Below, 6 sheets that contain oxygen with their mean nearest-neighbour distance, work function and density of states near the Fermi level, each value calculated at the r2SCAN+D3(BJ) level in VASP.

```
crystal,form,mean nearest-neighbour distance (Å),work function (eV),DOS within 0.2 eV of the Fermi level (states/eV per atom)
CoO2,2 layers,1.857,8.1,0.7
CuO2,4 layers,1.916,7.9,1.0
IrO2,"parallel, O over O",2.017,6.7,0.8
TiClO,2 layers,2.123,5.1,0.5
TiBrO,2 layers,2.210,4.8,0.5
In2O,"turned 180°, In over In",2.411,4.2,0.1
```

Of all entries, CuO2 has the highest density of states near the Fermi level, at 1.0 states/eV per atom. In2O has the lowest, at 0.1 states/eV per atom. As density of states near the Fermi level goes up, mean nearest-neighbour distance mostly goes down: entries with a higher density of states near the Fermi level usually show a smaller mean nearest-neighbour distance. The tendency breaks for CuO2 and CoO2. Although the density of states near the Fermi level of CuO2 (1.0 states/eV per atom) is higher than that of CoO2 (0.7 states/eV per atom), the mean nearest-neighbour distance of CuO2 (1.916 Å) is larger than that of CoO2 (1.857 Å).